### Computed mean nearest-neighbour distance, elastic constant C13 and elastic constant C33 of crystals of three elements

Each row of the table is one of 17 crystals of three elements. The columns hold mean nearest-neighbour distance, elastic constant C13 and elastic constant C33, and these were computed in SevenNet with SevenNet-0.

| crystal | structure | mean nearest-neighbour distance (Å) | C13 (GPa) | C33 (GPa) |
|---|---|---|---|---|
| SrCa6Ge | P4/mmm | 3.527 | 14.62 | 30 |
| Li6GaIn5 | P3m1 | 2.904 | 25.01 | 48 |
| BaPbF6 | R-3m | 2.198 | 26.49 | 86 |
| ZnNiTe2 | R3m | 2.526 | 30.26 | 65 |
| Cd2SeS | R3m | 2.603 | 34.33 | 74 |
| InAg2Au | P3m1 | 2.907 | 73.48 | 128 |
| Zr3HfS8 | P-4m2 | 2.587 | 79.83 | 156 |
| TiNbO4 | I4_1/a | 1.924 | 113.20 | 248 |
| NiCuRh | P3m1 | 2.545 | 125.29 | 320 |
| Zn2PdPt | P4/mmm | 2.663 | 128.88 | 142 |
| Co2PtSi6 | I4/mmm | 2.341 | 131.88 | 170 |
| MnCo2Ni | P3m1 | 2.445 | 173.75 | 447 |
| TiMo2N | P6_3/mmc | 2.296 | 185.29 | 332 |
| ZrV2N3 | I4/mmm | 2.011 | 193.76 | 451 |
| Mn2FePt9 | P4/mmm | 2.756 | 204.32 | 278 |
| WMoN2 | P-3m1 | 2.192 | 216.92 | 838 |
| W2MoC3 | P-6m2 | 2.197 | 272.54 | 776 |

The mean nearest-neighbour distance is largest for SrCa6Ge (3.527 Å) and smallest for TiNbO4 (1.924 Å). Most crystals with a larger mean nearest-neighbour distance have a lower elastic constant C33. This is a tendency, not a strict rule. The tendency does not hold everywhere. Take Mn2FePt9 and BaPbF6. The mean nearest-neighbour distance of Mn2FePt9 is 2.756 Å and that of BaPbF6 is 2.198 Å, so Mn2FePt9 has the larger mean nearest-neighbour distance. Even so, the elastic constant C33 of Mn2FePt9 is higher than that of BaPbF6, 278 GPa compared with 86 GPa.